**Degree of spin polarisation near the Fermi level and density of states near the Fermi level for a set of crystals that contain oxygen**

For 12 crystals that contain oxygen, the degree of spin polarisation near the Fermi level and density of states near the Fermi level below were calculated with revTPSS in VASP. Before these calculations, the crystal structures were relaxed with PBEsol. The mean atomic mass is not a calculated result. It follows from the formula.

| crystal | structure | degree of spin polarisation (%) | DOS within 0.2 eV of the Fermi level (states/eV per atom) | mean atomic mass (u) |
|---|---|---|---|---|
| Li2FeO2 | P-3m1 | 100 | 0.3 | 20.34 |
| VO2 | P4_2/mnm | 99 | 0.4 | 27.65 |
| Mg2CdFeO4 | P4/mmm | 59 | 0.3 | 35.11 |
| La2TiFeO6 | P4/mmm | 64 | 0.2 | 47.75 |
| LaFeO3 | cubic perovskite | 64 | 0.5 | 48.55 |
| NaLaTaFeO6 | F-43m | 100 | 0.4 | 49.47 |
| La2AlRuO6 | I4/m | 93 | 0.4 | 50.19 |
| Sr2CoWO6 | Fm-3m | 99 | 0.4 | 51.40 |
| Ba2TiRuO6 | Pmm2 | 18 | 0.3 | 51.96 |
| BaRuO3 | cubic perovskite | 17 | 0.4 | 57.28 |
| ZnCu2PbO4 | P-3m1 | 40 | 0.6 | 57.96 |
| RuPbO3 | cubic perovskite | 24 | 0.4 | 71.25 |

LaFeO3 and NaLaTaFeO6 have nearly the same mean atomic mass (48.55 u and 49.47 u), but their degree of spin polarisation near the Fermi level differs clearly: 64 % against 100 %. As a tendency, the degree of spin polarisation near the Fermi level is lower where the mean atomic mass is higher. Sr2CoWO6 and Mg2CdFeO4 go against it. Although the mean atomic mass of Sr2CoWO6 (51.40 u) is higher than that of Mg2CdFeO4 (35.11 u), its degree of spin polarisation near the Fermi level (99 %) is higher than the 59 % of Mg2CdFeO4. Those that contain ruthenium, 4 in all, average 38 % in degree of spin polarisation near the Fermi level. The remaining crystals average 78 %.